Results for crystals that contain potassium: density, volume per atom, refractive index and static permittivity

We ran PBEsol calculations in the unnamed plane-wave code for 17 crystals that contain potassium, and the table gives their density, volume per atom, refractive index and static permittivity.

```
crystal             structure  density (g/cm³)  volume per atom (Å³)  long-wavelength refractive index  static relative permittivity
KMgF3        cubic perovskite             3.14                12.718                              1.46                           7.1
CsK3F4                  Pm-3m             3.20                21.187                              1.46                          12.2
KBe2BO3F2                 R32             2.39                11.870                              1.49                           5.9
K4BrCl3                 Pm-3m             2.24                31.701                              1.56                           5.5
K2BrCl                 P4/mmm             2.44                32.905                              1.58                           5.7
K4Br3Cl                 Pm-3m             2.63                34.060                              1.60                           5.7
KBr                 rock salt             2.81                35.133                              1.62                           5.3
KBrO3                     R3m             3.31                16.772                              1.73                           6.9
K2Al2Sb2O7              P-3m1             3.63                17.177                              1.79                           8.4
KLi3PbO4                  P-1             4.97                12.294                              1.98                          10.5
CsKTl2O2                  P-1             6.60                25.697                              2.27                          10.8
CsK3Tl4O4                  P1             6.40                24.468                              2.27                          10.6
Cs3KTl4O4                  P1             6.84                26.699                              2.28                          11.1
KTlO                     C2/m             6.25                22.980                              2.28                          10.3
Rb2KNb3O9                P3m1             5.30                13.221                              2.33                          31.0
Rb2KTaNb2O9              P3m1             6.09                13.112                              2.34                          43.8
KSbS2                    C2/c             3.26                28.645                              2.43                          15.5
```

Crystals with a higher static permittivity mostly have a higher density as well. KSbS2 and KTlO go against this. The static permittivity is 15.5 for KSbS2 and 10.3 for KTlO, while the density is 3.26 g/cm³ for KSbS2 and 6.25 g/cm³ for KTlO, so KSbS2 has the lower density despite its higher static permittivity. Another case that does not fit is CsK3F4 compared with KLi3PbO4. With 12.2, CsK3F4 has a higher static permittivity than KLi3PbO4 with 10.5, and still the density of CsK3F4 (3.20 g/cm³) is lower than that of KLi3PbO4 (4.97 g/cm³). Of all entries, Rb2KTaNb2O9 has the highest static permittivity (43.8) and KBr the lowest static permittivity (5.3). Of the crystals in the table, 5 contain bromine. Their mean static permittivity is 5.8, and that of the others is 14.8.